This table summarizes minimum direct gap, effective electron mass and effective hole mass of 16 crystals of space group P31m, as computed at the PBE level with GPAW 26.7.0.

```
crystal        minimum direct gap (eV)  electron mass (mₑ)  hole mass (mₑ)
Pb6Te3SeS2                       1.050                0.95           0.634
TiSi5C6                          1.853                0.66           1.571
Cs4Cu6Te5                        1.987                0.52           1.743
Na2SO                            1.552                0.49           2.882
Mg2Zn3SnSe3S3                    1.183                0.43           1.265
Na2SeO                           1.210                0.42           2.183
Si5SnC6                          2.463                0.40           0.648
Si5GeC6                          2.382                0.37           0.657
Mg5ZnO6                          2.953                0.33           1.129
Si6GeC5                          1.568                0.32           0.531
MgZn5O6                          1.140                0.19           0.596
Mg3Cd3Te2SeS3                    1.033                0.15           0.464
Zn6Te3SeS2                       0.349                0.11           0.220
Cd6TeSe2S3                       0.521                0.08           0.214
Cd6Te2SeS3                       0.311                0.07           0.175
Cd6Te5Se                         0.519                0.05           0.160
```

Crystals with a larger effective hole mass tend to have a larger minimum direct gap as well. This does not hold for Na2SeO and Si5SnC6: Na2SeO has the larger effective hole mass (2.183 mₑ against 0.648 mₑ), but its minimum direct gap is smaller (1.210 eV against 2.463 eV).